Point defects in crystals that contain tin: gap between filled and empty levels and defect formation energy

Below are 14 point defects in crystals that contain tin. The columns give their gap between filled and empty levels and defect formation energy. These values come from PBEsol calculations in Quantum ESPRESSO.

\begin{tabular}{lrrrr}
\hline
crystal & crystal structure & defect & gap between filled and empty levels (eV) & defect formation energy (eV) \\
\hline
Sr2HfSnO6 & I4/m & O vacancy (6-fold site), cell of 29 atoms & 2.40 & 5.138 \\
SnSiO4 & Cmmm & O vacancy (next to 1 Si and 2 Sn), +1\% biaxial strain in the (001) plane, cell of 23 atoms & 2.23 & 3.618 \\
GeSnO4 & Cmmm & O vacancy (next to 1 Ge and 2 Sn), cell of 23 atoms & 1.43 & 3.832 \\
HfSnO4 & Cmmm & O vacancy (next to 1 Hf and 2 Sn), cell of 23 atoms & 1.00 & 4.319 \\
Hf2TiSnO8 & Immm & O vacancy (next to 2 Hf and 1 Sn), cell of 23 atoms & 0.97 & 4.678 \\
Si4SnC5 & P3m1 & Sn-on-Si antisite (site 4 of 4), cell of 30 atoms & 0.58 & 2.267 \\
Na4SnO3 & Cc & O vacancy (site 2 of 3), cell of 31 atoms & 0.49 & 4.290 \\
GeSn4Te4Se & R3m & Ge-on-Sn antisite (site 4 of 4), cell of 30 atoms & 0.20 & 0.471 \\
SnPbTe2 & R-3m & Pb interstitial, cell of 29 atoms & 0.03 & 2.189 \\
HfSiSn2O8 & Immm & Li interstitial, cell of 25 atoms & 0.00 & 2.616 \\
SiGeSn2O8 & C2 & Li interstitial, cell of 25 atoms & 0.00 & -2.163 \\
Mg2SiSnO6 & R3 & Mg-on-Sn antisite, cell of 40 atoms & 0.00 & 1.911 \\
ZnSnN2 & R3m & H interstitial, cell of 29 atoms & 0.00 & -0.312 \\
ZnSnO3 & R32 & Li interstitial, cell of 41 atoms & 0.00 & -0.767 \\
\hline
\end{tabular}

The gap between filled and empty levels mostly grows with the defect formation energy. A few crystals may break this pattern. An exception: the Li interstitial in HfSiSn2O8 has a defect formation energy of 2.616 eV, above the 0.471 eV of the Ge-on-Sn antisite in GeSn4Te4Se. Its gap between filled and empty levels, 0.00 eV, is smaller than the 0.20 eV of the Ge-on-Sn antisite in GeSn4Te4Se. The O vacancy in Hf2TiSnO8 and the O vacancy in SnSiO4 are also an exception. The O vacancy in Hf2TiSnO8 has the higher defect formation energy, with 4.678 eV against 3.618 eV. Yet its gap between filled and empty levels is smaller, with 0.97 eV against 2.23 eV. Each defect is neutral. Its energy assumes that atoms come from or go to the pure elements.